### Crystals of space group P4/mmm and their volume per atom and degree of spin polarisation near the Fermi level

The table holds calculated volume per atom and degree of spin polarisation near the Fermi level. It covers 9 crystals of space group P4/mmm. The calculations used PBE in CP2K.

| crystal | volume per atom (Å³) | degree of spin polarisation (%) |
|---|---|---|
| HfMoSe4 | 22.22 | 6 |
| Ba2ZrVO6 | 13.97 | 100 |
| Ba2HfVO6 | 13.70 | 99 |
| MnAl | 13.49 | 42 |
| AlCo2Ag | 13.31 | 73 |
| Ba2TiVO6 | 12.91 | 94 |
| Ca2VGeO6 | 11.09 | 87 |
| Mn3NiN | 10.82 | 55 |
| TaVN2 | 9.79 | 31 |

Ba2ZrVO6 has the highest degree of spin polarisation near the Fermi level in the table, 100 %. HfMoSe4 has the lowest degree of spin polarisation near the Fermi level, 6 %. Sorting by volume per atom gives no clear order in the degree of spin polarisation near the Fermi level. Compare Ba2HfVO6 and MnAl. Volume per atom: 13.70 Å³ and 13.49 Å³. Degree of spin polarisation near the Fermi level: 99 % and 42 %. Similar volume per atom, different degree of spin polarisation near the Fermi level. PBE slightly overestimates volumes as a rule. This makes densities slightly too low.